Table of volume per atom, density and formation energy for crystals that contain carbon

This table gives the volume per atom, density and formation energy of 13 crystals that contain carbon. The values come from PET-OMat-S calculations run in UPET. The column with the mean atomic mass comes from the formula alone.

| crystal | volume per atom (Å³) | density (g/cm³) | formation energy (eV/atom) | mean atomic mass (u) |
|---|---|---|---|---|
| HfTaCN (P4/mmm) | 11.5 | 14.0 | −1.185 | 96 |
| Ta5CrC6 (C2/m) | 10.9 | 13.0 | −0.484 | 86 |
| Ru4Ge3C (R3) | 13.8 | 9.5 | 0.047 | 79 |
| W3SiC4 (P-43m) | 12.4 | 10.5 | 0.472 | 78 |
| GeSn5C4 (Imm2) | 18.5 | 6.4 | 0.720 | 71 |
| Nb6CN2 (P-31m) | 14.0 | 7.9 | −0.742 | 66 |
| ZrNb2CN2 (P3m1) | 11.6 | 7.6 | −1.034 | 53 |
| Si5GeSnC3 (Cm) | 15.1 | 4.0 | 0.260 | 37 |
| Si2GeC (P-4m2) | 15.4 | 3.8 | 0.285 | 35 |
| VCr3C4 (Pmmm) | 8.6 | 6.2 | −0.029 | 32 |
| Ti2CN (Pmmn) | 9.9 | 5.1 | −1.366 | 30 |
| Si5C (P31m) | 16.5 | 2.6 | 0.162 | 25 |
| Al2H2C (I-4m2) | 12.7 | 1.8 | 0.115 | 14 |

The volume per atom ranges from 8.6 Å³ for VCr3C4 to 18.5 Å³ for GeSn5C4. The volume per atom mostly rises with the formation energy. Crystals with a higher formation energy usually show a larger volume per atom. W3SiC4 and Nb6CN2 go against this tendency. W3SiC4 has the higher formation energy of the two (0.472 eV/atom against −0.742 eV/atom). Yet its volume per atom is smaller (12.4 Å³ against 14.0 Å³). Another exception is the pair of VCr3C4 and HfTaCN. VCr3C4 has the higher formation energy, with −0.029 eV/atom against −1.185 eV/atom. Yet the volume per atom of VCr3C4 is smaller, with 8.6 Å³ against 11.5 Å³. A mean volume per atom of 15.7 Å³ holds for the 4 crystals that contain germanium. The remaining crystals give a mean of 12.0 Å³.